**Computed band gap, elastic constant C33 and elastic constant C12 for crystals of space group P6_3/mmc**

This report covers 9 crystals of space group P6_3/mmc. Their band gap, elastic constant C33 and elastic constant C12 were obtained from PBEsol calculations carried out in CP2K 2026.2 and are given in the following table.

| crystal | band gap (eV) | C33 (GPa) | C12 (GPa) |
|---|---|---|---|
| SiSn | 0.204 | 119.0 | 35 |
| SiGe | 0.230 | 168.8 | 44 |
| AlInTe3 | 0.000 | 95.4 | 55 |
| Al | 0.000 | 113.7 | 62 |
| LaNbGe3 | 0.000 | 186.7 | 63 |
| AlInSe3 | 0.000 | 128.8 | 67 |
| AlInS3 | 0.952 | 162.3 | 83 |
| Ta2PC | 0.000 | 446.7 | 129 |
| Hf2SN2 | 0.835 | 284.7 | 167 |

On the whole, elastic constant C33 and elastic constant C12 move in the same direction across the table, although individual crystals depart from this. SiSn and AlInTe3 form an exception: the higher elastic constant C33 belongs to SiSn (119.0 GPa, compared with 95.4 GPa), whereas its elastic constant C12 (35 GPa) is lower than that of AlInTe3 (55 GPa). Another exception concerns SiGe and Al. With an elastic constant C33 of 168.8 GPa, SiGe exceeds Al (113.7 GPa) in this respect, but its elastic constant C12 (44 GPa) is lower than that of Al (62 GPa). The values of elastic constant C12 are bounded by those of Hf2SN2 and SiSn, at 167 GPa and 35 GPa respectively. Along AlInS3 83 GPa, AlInSe3 67 GPa, AlInTe3 55 GPa, where a single element descends its group, each step brings a decrease in the elastic constant C12.